# Calculated net spin moments per atom of crystals of four elements

This table gives calculated net spin moments per atom for 7 crystals of four elements. The method is PBE, and the calculations were done in GPAW 26.7.0. The mean atomic mass is not a calculated result. It follows from the chemical formula.

| crystal | mean atomic mass (u) | net moment per atom (μB) |
|---|---|---|
| FeCo2Ni2Ru (Pc) | 65.36 | 1.131 |
| Mn6FeIrN2 (Fm-3m) | 60.57 | 0.471 |
| Co2NiIrAs2 (P-62m) | 86.44 | 0.161 |
| SrCaVO4 (I4mm) | 34.66 | 0.122 |
| Hf2TiNbO8 (P-42m) | 52.15 | 0.083 |
| Co2Cu2SbAs (P4mm) | 73.61 | 0.081 |
| KCuBi2O6 (R32) | 61.66 | 0.003 |

The net spin moment per atom is largest for FeCo2Ni2Ru, at 1.131 μB, and smallest for KCuBi2O6, at 0.003 μB. Knowing the net spin moment per atom of a crystal here says little about its mean atomic mass.

These results say nothing about whether each crystal can actually be made. Some are known only from calculations.